### Volume per atom, density of states near the Fermi level, density and Fermi velocity of crystals of two elements

The following data cover 20 crystals of two elements. For each crystal they give the volume per atom, density of states near the Fermi level, density and Fermi velocity, calculated with TPSS in VASP 6.6.1.

| crystal | volume per atom (Å³) | DOS within 0.2 eV of the Fermi level (states/eV per atom) | density (g/cm³) | mean Fermi velocity (×10⁵ m/s) |
|---|---|---|---|---|
| NiSi (Pmmn) | 11.290 | 0.3 | 6.382 | 5.949 |
| CdPt (P4/mmm) | 17.112 | 0.3 | 14.920 | 10.026 |
| GeH (P4_2/mmc) | 12.085 | 0.3 | 5.059 | 11.176 |
| NiSi2 (fluorite) | 13.077 | 0.3 | 4.862 | 6.513 |
| CoSi2 (fluorite) | 12.536 | 0.3 | 5.082 | 7.578 |
| YO (rock salt) | 13.811 | 0.4 | 6.306 | 8.641 |
| TlAs2 (P6/mmm) | 22.963 | 0.4 | 8.539 | 9.949 |
| TlBi2 (P6/mmm) | 31.732 | 0.5 | 10.856 | 10.579 |
| NiGe (CsCl type) | 12.740 | 0.5 | 8.558 | 6.557 |
| YCu (CsCl type) | 20.502 | 0.6 | 6.174 | 5.817 |
| LaSe (rock salt) | 28.294 | 0.6 | 6.394 | 6.834 |
| NiSb (rock salt) | 17.677 | 0.6 | 8.476 | 8.886 |
| WSe3 (ReO3 type) | 30.011 | 0.7 | 5.820 | 5.737 |
| TiCo (CsCl type) | 12.972 | 0.8 | 6.836 | 3.869 |
| ZrSe (rock salt) | 20.536 | 0.8 | 6.881 | 6.657 |
| FeCo3 (Cu3Au type) | 10.821 | 0.9 | 8.925 | 3.539 |
| AgPt3 (Cu3Au type) | 15.615 | 0.9 | 18.427 | 3.968 |
| CeN (rock salt) | 15.946 | 1.2 | 8.025 | 2.334 |
| CoRu (CsCl type) | 12.282 | 1.5 | 10.816 | 3.564 |
| ErP (rock salt) | 21.988 | 3.5 | 7.485 | 0.588 |

In most cases, a higher Fermi velocity goes with a lower density of states near the Fermi level. The trend does not hold for NiSb relative to NiSi. The Fermi velocity is higher for NiSb (8.886 ×10⁵ m/s) than for NiSi (5.949 ×10⁵ m/s). The density of states near the Fermi level of NiSb (0.6 states/eV per atom) is nonetheless higher than that of NiSi (0.3 states/eV per atom). Of the crystals listed, GeH has the highest Fermi velocity, at 11.176 ×10⁵ m/s. The lowest Fermi velocity belongs to ErP, at 0.588 ×10⁵ m/s.